## Mean nearest-neighbour distance, density of states near the Fermi level, longitudinal speed of sound and Young's modulus for a set of crystals of two elements

Calculated mean nearest-neighbour distance, density of states near the Fermi level, longitudinal speed of sound and Young's modulus are given for 12 crystals of two elements, using r2SCAN+rVV10 as implemented in VASP.

```
crystal,structure,mean nearest-neighbour distance (Å),DOS within 0.2 eV of the Fermi level (states/eV per atom),longitudinal speed of sound (km/s),Young's modulus (GPa)
YBi,rock salt,3.148,0.116,3.7,92.6
ScGa3,Cu3Au type,2.870,0.394,4.8,116.6
Al3Ir,P-6m2,2.618,0.396,5.0,120.7
NbIr3,Cu3Au type,2.762,0.348,5.9,547.4
Al3Ir,Cu3Au type,2.714,0.249,5.9,199.2
Al2Ru,antifluorite,2.517,0.383,6.1,121.8
AlRh,CsCl type,2.576,0.237,6.7,280.3
Al2Cu,antifluorite,2.478,0.268,6.8,161.0
HfB2,P6/mmm,2.041,0.095,7.4,585.1
TiO,Pm-3m,2.028,0.819,7.6,96.4
YB6,Pm-3m,1.820,0.117,8.9,224.9
NbB2,P6/mmm,2.015,0.323,9.2,498.6
```

In general, mean nearest-neighbour distance falls as longitudinal speed of sound rises in this set. This does not hold for NbIr3 and Al3Ir (P-6m2): NbIr3 has the higher longitudinal speed of sound (5.9 km/s against 5.0 km/s), but its mean nearest-neighbour distance is larger (2.762 Å against 2.618 Å). Crystals that contain boron (3 in total) have a mean longitudinal speed of sound of 8.5 km/s, against 5.8 km/s for the others.